Density, density of states near the Fermi level and Fermi velocity for crystals of two elements

Listed: 11 crystals of two elements, with their density, density of states near the Fermi level and Fermi velocity from LDA calculations in SIESTA 5.4.2.

```
crystal	density (g/cm³)	DOS within 0.2 eV of the Fermi level (states/eV per atom)	mean Fermi velocity (×10⁵ m/s)
PdRh2 (Immm)	12.75	1.69	3.28
Al2Ni (Immm)	4.89	0.26	7.71
NbS2 (CdI2 type)	4.92	0.54	4.93
SnC (rock salt)	8.10	0.43	7.02
LiIn (Fd-3m)	5.38	0.17	6.11
Mg2Bi (P6/mmm)	5.69	0.48	9.60
PtSi (NiAs type)	11.94	0.35	8.73
NiRu3 (Pmm2)	12.03	0.98	3.65
Nb3W (Fm-3m)	11.52	1.02	6.17
Al3Ag (I4/mmm)	4.88	0.32	13.44
Nb2W (P-3m1)	12.41	0.84	5.28
```

- The highest density belongs to PdRh2, at 12.75 g/cm³. The lowest belongs to Al3Ag, at 4.88 g/cm³.
- Crystals with a higher density mostly have a higher density of states near the Fermi level as well.
- Counterexample: PtSi and NbS2. Density: 11.94 g/cm³ and 4.92 g/cm³. Density of states near the Fermi level: 0.35 states/eV per atom and 0.54 states/eV per atom. So PtSi has the higher density and yet the lower density of states near the Fermi level.